The table covers 8 films with (100) faces. Each row gives density of states near the Fermi level and work function as calculated with PBEsol, using VASP.

| crystal | crystal structure | film | DOS within 0.2 eV of the Fermi level (states/eV per atom) | work function (eV) |
|---|---|---|---|---|
| Ca3TlHg(100) | – | 8 Å, Tl at the surface | 0.977 | 3.153 |
| RhRu(100) | C2 | 9.1 Å | 1.244 | 4.858 |
| CoNiSi2(100) | Pmn2_1 | 9.4 Å | 0.424 | 4.774 |
| Co3PdGe4(100) | – | 11 Å, Pd at the surface | 0.577 | 4.726 |
| FeNi(100) | Pmmn | 6.3 Å | 1.102 | 4.307 |
| LaAl3Au(100) | I4mm | 8.7 Å | 0.654 | 4.077 |
| W3Mo2(100) | C2/m | 7.0 Å | 0.857 | 4.231 |
| CoPdSi2(100) | P2_1 | 13.8 Å | 0.474 | 4.739 |

RhRu(100) has the highest density of states near the Fermi level in the table, 1.244 states/eV per atom, and CoNiSi2(100) the lowest, 0.424 states/eV per atom. Here the work function and the density of states near the Fermi level seem unrelated, at least in any way the table makes clear. The crystals that contain cobalt (3 of them) have a mean density of states near the Fermi level of 0.492 states/eV per atom, the others one of 0.967 states/eV per atom.